This page collects calculated density of states near the Fermi level and substitution energy for 8 potassium-doped crystals. The calculations used PBE as implemented in VASP.

\begin{tabular}{lrrrr}
\hline
crystal & crystal structure & defect & DOS within 0.4 eV of the Fermi level (states/eV per atom) & substitution energy (eV) \\
\hline
BaSr & CsCl type & K-doped, cell of 32 atoms & 1.49 & 0.383 \\
Rb & bcc & K-doped, cell of 32 atoms & 0.89 & 0.016 \\
Cs2BaHfS4 & P-3m1 & K-doped, cell of 32 atoms & 0.81 & 2.988 \\
CsOs2O6 & Fd-3m & K-doped, cell of 36 atoms & 0.60 & 0.226 \\
BaPtP & P2\_13 & K-doped, cell of 24 atoms & 0.40 & 1.323 \\
BaCaAl8 & Cmmm & K-doped, cell of 40 atoms & 0.28 & 1.303 \\
Rb4Au7Sn2 & R-3m & K-doped, cell of 26 atoms & 0.26 & 0.041 \\
SrAl2Si2 & P-3m1 & K-doped, cell of 30 atoms & 0.17 & 1.616 \\
\hline
\end{tabular}

The density of states near the Fermi level and the substitution energy show no clear relation in this table. Across the table the density of states near the Fermi level ranges from 0.17 states/eV per atom for K-doped SrAl2Si2 to 1.49 states/eV per atom for K-doped BaSr.